## Results for crystals of three elements: band gaps

For 20 crystals of three elements, we calculated band gaps with GLLB-SC as implemented in GPAW, and the results are collected below. The crystal structures had been relaxed beforehand, using PBE. The formula alone gives the mean atomic mass, so that column does not depend on the calculations.

\begin{tabular}{lrr}
\hline
crystal & mean atomic mass (u) & band gap (eV) \\
\hline
Pb2SeS (Pmm2) & 131.36 & 1.161 \\
Cd4Te3S (P-43m) & 108.06 & 1.200 \\
YInN2 (P4/nmm) & 57.94 & 1.729 \\
Ga3AsP2 (C222) & 57.67 & 1.889 \\
GeSn3O8 (Cmmm) & 46.40 & 2.451 \\
Zn2CdS3 (R3) & 56.56 & 2.880 \\
SrSnO3 (I4/mcm) & 50.87 & 3.537 \\
ScNbO4 (P-4m2) & 33.64 & 3.995 \\
TaAlO4 (Cmmm) & 45.32 & 4.116 \\
AlGa3O6 (Cm) & 33.21 & 4.857 \\
MgSnO3 (R-3) & 38.20 & 5.026 \\
Zn2SiO4 (I-42d) & 31.83 & 5.027 \\
GaAl3N4 (P3m1) & 25.84 & 5.041 \\
BaCaH4 (Pmn2\_1) & 30.24 & 5.173 \\
In2Si2O7 (C2/m) & 36.16 & 5.222 \\
Mg5ZnO6 (C2/m) & 23.57 & 6.087 \\
Ti2GeO6 (C222) & 29.37 & 6.147 \\
AlGaO3 (R32) & 28.94 & 6.261 \\
YTaO4 (P2/c) & 55.64 & 6.679 \\
YHO2 (Pmn2\_1) & 30.48 & 8.512 \\
\hline
\end{tabular}

The mean atomic mass and the band gap tend to move in opposite directions: where the mean atomic mass is higher, the band gap is mostly smaller. Look at YTaO4 and AlGa3O6 to see that the rule is not strict: YTaO4 has a higher mean atomic mass (55.64 u against 33.21 u), but a larger band gap (6.679 eV against 4.857 eV). The band gap runs from 1.161 eV for Pb2SeS up to 8.512 eV for YHO2.